Below are the outward shift of the neighbours and defect formation energy of 19 zinc vacancies. All values come from calculations with PET-OMat-S in UPET.

```
crystal      crystal structure                                                               defect  mean outward shift of neighbours (Å)  defect formation energy (eV)
Zn11Ir2                  I-43m                          Zn vacancy (12-fold site), cell of 25 atoms                                -0.111                           0.3
Zn4Te2SeS                 P3m1                  Zn vacancy (next to 3 S and 1 Te), cell of 31 atoms                                -0.025                           2.2
Zn2SiO4                  I-42d                                         Zn vacancy, cell of 27 atoms                                 0.113                           6.1
ZnCdTe2                    R3m                                         Zn vacancy, cell of 27 atoms                                -0.098                           2.2
ZnHg3Te2Se2                 Cm                                         Zn vacancy, cell of 31 atoms                                -0.072                           1.8
ScZn                 CsCl type                                         Zn vacancy, cell of 31 atoms                                -0.049                           0.9
MgZn5Se6                  Pmm2                           Zn vacancy (site 2 of 3), cell of 23 atoms                                -0.075                           3.3
ZnTe                     I-4m2  Zn vacancy, −1% biaxial strain in the (001) plane, cell of 31 atoms                                -0.169                           1.2
Zn3SeS2                    R3m                           Zn vacancy (site 5 of 6), cell of 35 atoms                                -0.035                           3.4
Zn2SeS                   P-4m2  Zn vacancy, +3% biaxial strain in the (001) plane, cell of 31 atoms                                 0.001                           3.6
MgZn2Cd3Te6               P3m1                           Zn vacancy (site 2 of 2), cell of 35 atoms                                -0.056                           2.1
Zn2InAgSe4                  Cm                           Zn vacancy (site 1 of 2), cell of 31 atoms                                -0.092                           2.2
Mg4ZnO5                   R-3m                                         Zn vacancy, cell of 39 atoms                                 0.084                           4.7
ZnSe               zinc blende                                         Zn vacancy, cell of 31 atoms                                -0.089                           1.8
ZnS                   wurtzite                                         Zn vacancy, cell of 35 atoms                                -0.012                           4.1
Ta4Zn5                  I4/mmm                          Zn vacancy (14-fold site), cell of 26 atoms                                -0.020                           1.5
CdZnS2                    P3m1                           Zn vacancy (site 2 of 2), cell of 31 atoms                                 0.080                           3.8
Zn3Cd2Se2S3                R3m                           Zn vacancy (site 3 of 3), cell of 29 atoms                                -0.065                           3.2
MgZn4Te5                   R3m                           Zn vacancy (site 1 of 4), cell of 29 atoms                                -0.101                           2.2
```

On the whole, the outward shift of the neighbours and the defect formation energy rise together: where the outward shift of the neighbours is larger, the defect formation energy is mostly higher too. Not every pair follows the tendency. The Zn vacancy in ScZn has the larger outward shift of the neighbours (-0.049 Å, compared with -0.101 Å for the Zn vacancy in MgZn4Te5), yet its defect formation energy is lower (0.9 eV, compared with 2.2 eV).

The tendency is broken once more by the Zn vacancy in Ta4Zn5 and the Zn vacancy in MgZn5Se6. For the Zn vacancy in Ta4Zn5 we find an outward shift of the neighbours of -0.020 Å, and for the Zn vacancy in MgZn5Se6 one of -0.075 Å, so the Zn vacancy in Ta4Zn5 has the larger outward shift of the neighbours. Its defect formation energy, however, is 1.5 eV and therefore lower than the 3.3 eV found for the Zn vacancy in MgZn5Se6. The highest defect formation energy belongs to the Zn vacancy in Zn2SiO4, at 6.1 eV. The lowest defect formation energy belongs to the Zn vacancy in Zn11Ir2, at 0.3 eV.

The energies are for neutral defects, where atoms are exchanged with the pure elements.